# Calculated values of distance to the site's neighbours, change in volume per atom and maximum gap near the Fermi level across point defects in crystals that contain tin

The table lists the distance to the site's neighbours, change in volume per atom and maximum gap near the Fermi level of 20 point defects in crystals that contain tin. We calculate all values with r2SCAN in the unnamed plane-wave code.

| crystal | crystal structure | defect | mean distance to neighbours (Å) | change in volume (%) | max. gap near the Fermi level (eV) |
|---|---|---|---|---|---|
| ThSnI6 | P-31c | Sc-doped, cell of 32 atoms | 2.9034 | −3.8 | 1.74 |
| SiSn6O8 | F-43m | 16.7% Ge | 1.8688 | −2.2 | 1.88 |
| Ba2ZrSnO6 | Fm-3m | Al-doped, cell of 40 atoms | 1.9905 | −1.7 | 4.64 |
| BeSnAsP | Cc | B-doped, cell of 32 atoms | 2.0705 | −1.4 | 0.65 |
| ThPdSn | half-Heusler | 12.5% As | 2.9930 | −1.1 | 0.36 |
| Ge2SnO6 | C2/c | V-doped, cell of 36 atoms | 1.9601 | −1.1 | 1.88 |
| SnSiO4 | C222_1 | Ga-doped, cell of 24 atoms | 1.8237 | −1.0 | 3.61 |
| Si3SnC4 | P-43m | Ga-doped, cell of 64 atoms | 2.0124 | −0.8 | 2.00 |
| Si2Ge3Sn | I-4m2 | P-doped, +1% biaxial strain in the (001) plane, cell of 30 atoms | 2.4855 | −0.5 | 0.35 |
| BaAu2SnS4 | C222_1 | Pb-doped, cell of 32 atoms | 2.5689 | 0.4 | 0.62 |
| KSn2Cl5 | I4/mcm | 12.5% In | 2.5645 | 0.6 | 1.49 |
| SiGeSn2O8 | Cmm2 | In-doped, cell of 48 atoms | 2.1116 | 0.6 | 2.38 |
| ZnSnP2 | I-42d | Lu-doped, cell of 40 atoms | 2.6267 | 0.6 | 1.38 |
| ScAuSn | half-Heusler | 6.25% Y | 2.8794 | 0.7 | 0.22 |
| Si3Ge5Sn2 | C2 | Al-doped, cell of 30 atoms | 2.4715 | 0.8 | 0.72 |
| CaSnO3 | R-3 | Pb-doped, cell of 40 atoms | 2.1865 | 1.0 | 3.17 |
| MgSnAsP | I2_12_12_1 | Bi-doped, cell of 32 atoms | 2.7445 | 1.2 | 0.42 |
| Cd2Sn2AsP3 | C2 | 16.7% Se | 2.7400 | 3.6 | 0.32 |
| SrSnO3 | Imma | 4.17% P | 2.3643 | 3.8 | 0.78 |
| SnO2 | rutile | 6.25% As | 2.4434 | 7.0 | 0.32 |

Al-doped Ba2ZrSnO6 has the largest maximum gap near the Fermi level in the table (4.64 eV), and ScAuSn with 6.25% Y has the smallest maximum gap near the Fermi level (0.22 eV). A larger maximum gap near the Fermi level mostly goes with a smaller distance to the site's neighbours in this set. Sc-doped ThSnI6 and SnO2 with 6.25% As illustrate a departure: the maximum gap near the Fermi level is 1.74 eV for Sc-doped ThSnI6 and 0.32 eV for SnO2 with 6.25% As, but the distance to the site's neighbours of Sc-doped ThSnI6 (2.9034 Å) is larger than that of SnO2 with 6.25% As (2.4434 Å).